Electronic permittivity and band gap of crystals that contain chlorine

Here we compare 12 crystals that contain chlorine. For each, the table gives the electronic permittivity and band gap. These were calculated with r2SCAN, using the unnamed code.

| crystal | electronic relative permittivity | band gap (eV) |
|---|---|---|
| K2AgSbCl6 (Fm-3m) | 3.99 | 1.578 |
| TlCl (rock salt) | 4.05 | 2.718 |
| CaCl2 (Pnma) | 3.17 | 5.685 |
| Ca2Cl3F (Pmn2_1) | 2.91 | 5.317 |
| AcClO (P4/nmm) | 3.77 | 4.841 |
| Li4Cl3F (Pm-3m) | 2.64 | 6.628 |
| CaClF (P6_3/mmc) | 2.79 | 6.225 |
| SrCl2 (fluorite) | 2.77 | 5.939 |
| Cs2TeCl6 (Fm-3m) | 3.12 | 2.893 |
| AuCl (I4_1/amd) | 4.78 | 2.169 |
| AgCl (rock salt) | 4.52 | 1.475 |
| AgCl (P6_3/mmc) | 3.73 | 1.805 |

The electronic permittivity and the band gap tend to move in opposite directions. A higher electronic permittivity mostly comes with a smaller band gap. An exception appears with TlCl and AgCl (P6_3/mmc). Of the two, TlCl has the higher electronic permittivity: 4.05 versus 3.73. Its band gap, however, is larger: 2.718 eV versus 1.805 eV. Compare CaCl2 with Cs2TeCl6. The electronic permittivity is almost equal, 3.17 against 3.12. The band gap, however, is 5.685 eV against 2.893 eV.